### Mean nearest-neighbour distance, formation energy and density of states near the Fermi level of crystals of space group P3m1 that contain tin

The table below holds mean nearest-neighbour distance, formation energy and density of states near the Fermi level for 20 crystals of space group P3m1 that contain tin. All values were calculated with PBEsol using GPAW 26.7.0.

```
crystal,mean nearest-neighbour distance (Å),formation energy (eV/atom),DOS within 0.2 eV of the Fermi level (states/eV per atom)
Ge4SnPb,2.5688,0.14,0.1
SiSnPbC,2.2257,0.63,0.3
Si3Sn2Pb3,2.6234,0.30,0.2
ZrSi2SnC2,2.0454,0.29,0.6
Si2Ge3Sn,2.4371,0.07,0.1
SiGeSn,2.4938,0.11,0.1
ZrVSnC,2.1688,0.84,1.2
GeSnPb2,2.7525,0.29,0.6
Ge5Sn,2.4893,0.04,0.1
Ga5GeSn2,2.6225,0.12,0.4
HgSnN2,2.1020,0.60,0.3
Si3Sn2C3,1.9952,0.45,0.2
AgPd2Sn2,2.6920,-0.40,0.3
Ge3Sn2C,2.2975,0.41,0.1
Ag2PdSn,2.7576,-0.05,0.3
GeSn5,2.7333,0.03,0.1
InCuAuSn,2.6671,-0.16,0.3
ZrHfSnSe6,2.7287,-0.76,0.4
Cd2Sn2TeS3,2.6507,-0.36,0.1
Si4GeSnC4,1.9422,0.24,0.2
```

In most rows a larger mean nearest-neighbour distance goes with a lower formation energy. Counterexample: mean nearest-neighbour distance of GeSnPb2 is larger than that of Ge5Sn (2.7525 Å, 2.4893 Å), yet the formation energy of GeSnPb2 is higher (0.29 eV/atom, 0.04 eV/atom). SiSnPbC against Si4GeSnC4 is a further case. The mean nearest-neighbour distance of SiSnPbC is larger (2.2257 Å against 1.9422 Å), while its formation energy, at 0.63 eV/atom, is higher than the 0.24 eV/atom found for Si4GeSnC4. Caveat: some of these crystals exist only on paper, and calculations of this kind do not show which of them can be made.